### Values of formation energy, mean nearest-neighbour distance and density of states near the Fermi level for crystals of space group Imm2

Calculated formation energy, mean nearest-neighbour distance and density of states near the Fermi level are given here for 11 crystals of space group Imm2. The method is PBEsol, and the program is VASP.

```
crystal     formation energy (eV/atom)  mean nearest-neighbour distance (Å)  DOS within 0.2 eV of the Fermi level (states/eV per atom)
ZrNbSnPbO6                       −2.29                               2.0759                                                       0.27
Zr3HfNbN5                        −1.82                               2.2355                                                       0.35
HfTi2CN2                         −1.63                               2.1352                                                       0.36
Ti2VCN2                          −1.42                               2.0690                                                       0.45
Ca2MgCdPd                        −0.42                               2.8908                                                       0.60
BaAl2In2                         −0.30                               2.9126                                                       0.27
V3Co2RuSi3                       −0.26                               2.3344                                                       0.52
AlCo2Cu2                         −0.09                               2.4590                                                       0.66
InAu2Sb3                          0.00                               2.6875                                                       0.46
Si4GeSnC4                         0.22                               1.9801                                                       0.14
Si3Sn2C                           0.44                               2.2053                                                       0.14
```

The formation energy is highest for Si3Sn2C (0.44 eV/atom). It is lowest for ZrNbSnPbO6 (−2.29 eV/atom). No clear link between the mean nearest-neighbour distance and the formation energy appears in these data. Split the table by whether the crystals contain nitrogen. The 3 that do have a mean formation energy of −1.62 eV/atom. The others have a mean of −0.34 eV/atom.